The table below lists the surface energy and mean nearest-neighbour distance of 9 films that contain tin, all calculated with PBE in the unnamed plane-wave code.

| crystal | crystal structure | film | surface energy (J/m²) | mean nearest-neighbour distance (Å) |
|---|---|---|---|---|
| Cs2SnI6(111) | Fm-3m | 13.9 Å | 0.04 | 3.177 |
| CdSnTeSe(11-20) | R3m | 8.7 Å | 0.15 | 2.717 |
| SnPb2Te2Se(10-10) | P-3m1 | 7.8 Å | 0.28 | 2.976 |
| SnSiO4(100) | I-4 | 7.9 Å | 0.42 | 1.689 |
| CuPd3Sn4(10-10) | P-3m1 | 3.6 Å | 0.77 | 2.601 |
| Si4Ge2SnC3(11-20) | R3m | 7.0 Å | 0.78 | 2.052 |
| Si3GeSn2C4(11-20) | P3m1 | 6.9 Å | 1.09 | 1.985 |
| ZnSnN2(100) | Pca2_1 | 11.8 Å | 1.11 | 2.014 |
| Mg2SnO4(100) | Pbam | 10.4 Å | 1.49 | 2.016 |

Looking down the surface energy column, the largest value belongs to Mg2SnO4(100) (1.49 J/m²) and the smallest to Cs2SnI6(111) (0.04 J/m²). On the whole, the mean nearest-neighbour distance decreases as the surface energy increases. Not every pair follows this. Although Mg2SnO4(100) has a higher surface energy than SnSiO4(100) (1.49 J/m² against 0.42 J/m²), its mean nearest-neighbour distance is larger (2.016 Å against 1.689 Å).